Sheets that contain antimony: energy above the bulk, mean nearest-neighbour distance, layer spacing and band gap

For each of 7 sheets that contain antimony, the table gives energy above the bulk, mean nearest-neighbour distance, layer spacing and band gap. These are vdW-DF-C09 results obtained with SIESTA.

| crystal | form | energy above the bulk (J/m²) | mean nearest-neighbour distance (Å) | layer spacing (Å) | band gap (eV) |
|---|---|---|---|---|---|
| YBi2SbS6 | 2 layers | 0.4 | 2.70 | 9.01 | 0.78 |
| InSbSe3 | 2 layers | 0.4 | 2.78 | 9.33 | 0.00 |
| InSbTe2Se | 2 layers | 0.5 | 2.94 | 9.75 | 0.16 |
| Sb2Te2Se | 2 layers | 0.5 | 2.98 | 9.90 | 0.39 |
| ScSbTe2Se | 3 layers | 0.8 | 2.89 | 9.96 | 0.00 |
| BiSbTe3 | 2 layers | 0.5 | 3.06 | 10.18 | 0.50 |
| NiSb2Te4 | 2 layers | 0.6 | 2.86 | 13.32 | 0.00 |

Crystals with a higher energy above the bulk mostly have a larger layer spacing as well. The tendency does not hold for ScSbTe2Se and BiSbTe3. Although the energy above the bulk of ScSbTe2Se (0.8 J/m²) is higher than that of BiSbTe3 (0.5 J/m²), its layer spacing (9.96 Å) is smaller than that of BiSbTe3 (10.18 Å). Layer spacing ranges from 9.01 Å for YBi2SbS6 to 13.32 Å for NiSb2Te4.